Crystals that contain arsenic and their calculated mean nearest-neighbour distance, density and formation energy

Using UPET with PET-OMat-S, we computed the mean nearest-neighbour distance, density and formation energy of 12 crystals that contain arsenic, and the table reports the results. The mean atomic mass in the table is not a result of the calculations but follows directly from the formula.

| crystal | structure | mean atomic mass (u) | mean nearest-neighbour distance (Å) | density (g/cm³) | formation energy (eV/atom) |
|---|---|---|---|---|---|
| Al2In2Sb3As | Cmm2 | 90.5 | 2.6502 | 4.8 | -0.1593 |
| AlGa4Sb3As2 | R3m | 82.1 | 2.5714 | 4.9 | -0.1896 |
| Al2GaInSb2As2 | Pm | 79.0 | 2.5839 | 4.6 | -0.2177 |
| GaInAsP | Pmc2_1 | 72.6 | 2.4621 | 4.8 | -0.2926 |
| Al2In2As3N | Pm | 65.3 | 2.2908 | 4.9 | -0.2867 |
| Al4Ga3As7 | R3m | 60.1 | 2.4850 | 4.2 | -0.4168 |
| Al2GaAs3 | Cmcm | 58.1 | 2.4959 | 4.2 | -0.1382 |
| Na2FeCoAs2 | P-4m2 | 51.8 | 2.5657 | 4.8 | -0.3198 |
| Ga4AsN3 | P3m1 | 49.5 | 2.0352 | 5.8 | -0.2290 |
| Al7SbAs3P3 | P1 | 44.9 | 2.4298 | 3.2 | -0.4790 |
| Al4Ga4AsN7 | Cm | 35.0 | 1.9427 | 4.7 | -0.7476 |
| Al2BAsN4 | Pm | 24.5 | 1.7647 | 4.2 | -0.5433 |

Crystals with a higher formation energy tend to have a higher mean atomic mass as well, although the trend is not strict. Al2GaAs3 runs against this trend. Its formation energy is higher than that of Al2GaInSb2As2 (-0.1382 eV/atom against -0.2177 eV/atom), yet its mean atomic mass is lower (58.1 u against 79.0 u). The tendency likewise fails for Ga4AsN3 and Al4Ga3As7. At -0.2290 eV/atom, the formation energy of Ga4AsN3 is higher than the -0.4168 eV/atom of Al4Ga3As7, while its mean atomic mass, at 49.5 u, is lower than that of Al4Ga3As7 (60.1 u). Taking only the 4 crystals that contain nitrogen, the mean formation energy comes to -0.4516 eV/atom. Over all other entries it is -0.2766 eV/atom.